The entries in the table are the bulk modulus, mean nearest-neighbour distance and density of 12 crystals that contain antimony, computed with PET-OMat-S+D3(BJ) in UPET 0.3.1.

\begin{tabular}{lrrrr}
\hline
crystal & structure & bulk modulus (GPa) & mean nearest-neighbour distance (Å) & density (g/cm³) \\
\hline
Al2SbAs & R3m & 61.10 & 2.51 & 4.0 \\
AlGa2SbP2 & Cm & 70.20 & 2.40 & 4.3 \\
Al4In8SbAsP10 & Cm & 67.26 & 2.45 & 4.3 \\
CsMgSb & P4/nmm & 20.71 & 3.21 & 4.4 \\
Al5In3Sb4As2P2 & Cm & 58.00 & 2.52 & 4.5 \\
Al3Ga3Sb2As4 & Cm & 62.91 & 2.49 & 4.7 \\
BiSb3I12 & R3 & 11.26 & 3.03 & 5.3 \\
GaIn2Sb3 & Cmc2\_1 & 44.27 & 2.72 & 5.6 \\
ScSbTeSe2 & R3m & 45.38 & 2.79 & 5.7 \\
InSbTeSe2 & R3m & 38.13 & 2.86 & 6.3 \\
Sb4Te5Se & P2/m & 28.38 & 3.00 & 6.5 \\
In4Sb4Te10SeS & P1 & 34.08 & 2.87 & 6.5 \\
\hline
\end{tabular}

Crystals with a larger mean nearest-neighbour distance tend to have a lower bulk modulus, although the trend is not without exceptions. CsMgSb and BiSb3I12 go against this trend. CsMgSb has the larger mean nearest-neighbour distance of the two (3.21 Å against 3.03 Å), yet its bulk modulus, 20.71 GPa, is higher than that of BiSb3I12, 11.26 GPa. The 5 crystals that contain aluminium have a mean bulk modulus of 63.89 GPa, compared with 31.74 GPa for the rest.